Calculated mean nearest-neighbour distance and surface energy for films that contain titanium

We consider 9 films that contain titanium. Their mean nearest-neighbour distance and surface energy were calculated with the chgnet package at the CHGNet 0.3.0 level and are listed below.

| crystal | crystal structure | film | mean nearest-neighbour distance (Å) | surface energy (J/m²) |
|---|---|---|---|---|
| Ti2Pd3(001) | Cmcm | 6.8 Å | 2.6336 | 1.0 |
| TiNi(010) | P2_1/m | 7.9 Å | 2.4883 | 1.3 |
| TiCoSi(10-10) | P-62m | 15.5 Å | 2.3999 | 1.7 |
| TiN(001) | rock salt | 19.1 Å | 2.0886 | 0.8 |
| Ti2BC(100) | P2_1/m | 4.4 Å | 2.0349 | 1.6 |
| Sr2TiSnO6(100) | I4/m | 5.6 Å | 2.0309 | 0.7 |
| Ti4O5(100) | I4/m | 13.3 Å | 2.0115 | 0.5 |
| TiIrO4(100) | Cmmm | 12.8 Å | 1.9570 | 0.7 |
| TiRuO4(100) | Cmmm | 9.7 Å | 1.9396 | 0.6 |

The highest surface energy is found for TiCoSi(10-10) and the lowest for Ti4O5(100). As the mean nearest-neighbour distance increases, the surface energy mostly increases too. Ti2Pd3(001) and TiCoSi(10-10) form an exception: with mean nearest-neighbour distance values of 2.6336 Å and 2.3999 Å, the surface energy of Ti2Pd3(001) (1.0 J/m²) is lower than that of TiCoSi(10-10) (1.7 J/m²). With mean nearest-neighbour distance values of 2.0349 Å and 2.0309 Å, Ti2BC(100) and Sr2TiSnO6(100) are close in this respect. Their surface energies, 1.6 J/m² and 0.7 J/m², are not. A mean surface energy of 0.6 J/m² is found for the 4 crystals that contain oxygen, compared with 1.3 J/m² for the rest.